Volume per atom and lattice parameter c of crystals of space group P-6m2 that contain carbon

The 7 crystals of space group P-6m2 that contain carbon in the table come with their volume per atom and lattice parameter c. These are AM05 results from SIESTA 5.4.2.

| crystal | volume per atom (Å³) | c (Å) |
|---|---|---|
| K6SeC | 34.8 | 9.87 |
| Na6SeC | 22.9 | 8.82 |
| Ag6SeC | 17.1 | 7.90 |
| Li6SeC | 13.5 | 7.42 |
| ZrHfCN | 12.1 | 10.94 |
| Ta2NbCN2 | 10.8 | 8.55 |
| NbW2CN2 | 10.3 | 8.51 |

Knowing the lattice parameter c tells little about the volume per atom here. The largest lattice parameter c in the table belongs to ZrHfCN, at 10.94 Å. The smallest belongs to Li6SeC, at 7.42 Å.